# Crystals that contain germanium, with computed density and mean nearest-neighbour distance

The table below lists the density and mean nearest-neighbour distance of 12 crystals that contain germanium, as calculated with SevenNet-0 in SevenNet 0.13.0. No calculation is needed for the mean atomic mass, which is determined by the formula of each crystal.

```
crystal             density (g/cm³)  mean atomic mass (u)  mean nearest-neighbour distance (Å)
Si5Ge4C (R3m)                  3.78                  44.3                               2.2629
Si2GeN4 (Imma)                 4.85                  26.4                               1.8408
Si3Ge3N8 (C2)                  4.63                  29.6                               1.7716
Y2Re4SiGeC2 (Amm2)            10.89                 104.7                               2.2151
MgCo6Ge6 (P6/mmm)              7.88                  62.6                               2.4463
Ge7Sn (P3m1)                   5.13                  78.4                               2.5167
ScGeSbTe4 (I-4m2)              5.73                 107.1                               2.9498
TiGeO4 (Pnc2)                  5.10                  30.7                               1.8825
Zn3GeO4 (R3m)                  5.38                  41.6                               2.0108
Ge15C (Amm2)                   5.25                  68.8                               2.3654
Si4Ge6SnPb (Cm)                4.86                  72.8                               2.4832
Li4Mg2SiGeO8 (Pm)              2.91                  19.1                               1.8146
```

The highest density in the table is found for Y2Re4SiGeC2, at 10.89 g/cm³, and the lowest density for Li4Mg2SiGeO8, at 2.91 g/cm³. The mean atomic mass and the density are seen to rise together in most cases, so that crystals with a higher mean atomic mass tend to show a higher density. Exceptions do occur. For Si4Ge6SnPb, a mean atomic mass of 72.8 u is found together with a density of 4.86 g/cm³, and for Zn3GeO4, a mean atomic mass of 41.6 u together with a density of 5.38 g/cm³. Thus Si4Ge6SnPb has the higher mean atomic mass, but its density is lower. The lower density of Si4Ge6SnPb compared with Zn3GeO4 is accounted for entirely by the room its atoms take up, with a volume per atom of 24.89 Å³ against 12.84 Å³. The heavier atoms of Si4Ge6SnPb are outweighed by this difference in volume. Another case of this kind is found when Ge7Sn is compared with MgCo6Ge6. The higher mean atomic mass belongs to Ge7Sn (78.4 u versus 62.6 u), but a density of 5.13 g/cm³ is obtained for it, which is lower than the 7.88 g/cm³ of MgCo6Ge6. It may be asked why Ge7Sn is less dense than MgCo6Ge6 despite its heavier atoms. The answer lies in the volume per atom, which is 25.36 Å³ for Ge7Sn and 13.19 Å³ for MgCo6Ge6. Density being mass per volume, the larger volume decides the comparison.